Change in volume per atom and distance to the site's neighbours of point defects in crystals that contain tellurium

We use VASP with PBE to calculate the change in volume per atom and distance to the site's neighbours of 11 point defects in crystals that contain tellurium. The table shows the results.

```
crystal       crystal structure                      defect  change in volume (%)  mean distance to neighbours (Å)
Sn2TeS3                    Ima2   N-doped, cell of 24 atoms                 -5.15                            2.148
Cd5Te3Se2                   R3m                       25% P                 -1.27                            2.636
PtTeSe                     P3m1   P-doped, cell of 27 atoms                 -1.19                            2.469
B2Te5                      I4/m                      25% Zn                  0.17                            2.625
HgTe                zinc blende                    6.25% Bi                  0.32                            2.862
ReTeS                     F-43m                      25% As                  0.37                            2.498
Ga4Ag4TeSeS6                 P1                    12.5% Mg                  0.59                            2.479
ZnHg2Te3                   Imm2  Cd-doped, cell of 30 atoms                  1.38                            2.860
InPbTe2                    R-3m                      25% Cl                  2.16                            3.247
Cd5Te2Se2S                  R3m                      20% In                  3.25                            2.893
MgTe                zinc blende                    12.5% Sb                  3.90                            3.064
```

The distance to the site's neighbours and the change in volume per atom mostly rise together: a larger distance to the site's neighbours usually comes with a larger change in volume per atom. The trend breaks for Cd5Te3Se2 with 25% P and Ga4Ag4TeSeS6 with 12.5% Mg. Although the distance to the site's neighbours of Cd5Te3Se2 with 25% P is larger (2.636 Å, compared with 2.479 Å for Ga4Ag4TeSeS6 with 12.5% Mg), the change in volume per atom of Cd5Te3Se2 with 25% P is smaller (-1.27 %, compared with 0.59 %). The mean distance to the site's neighbours is 2.505 Å for the 4 crystals that contain sulfur, compared with 2.823 Å for the rest of the table.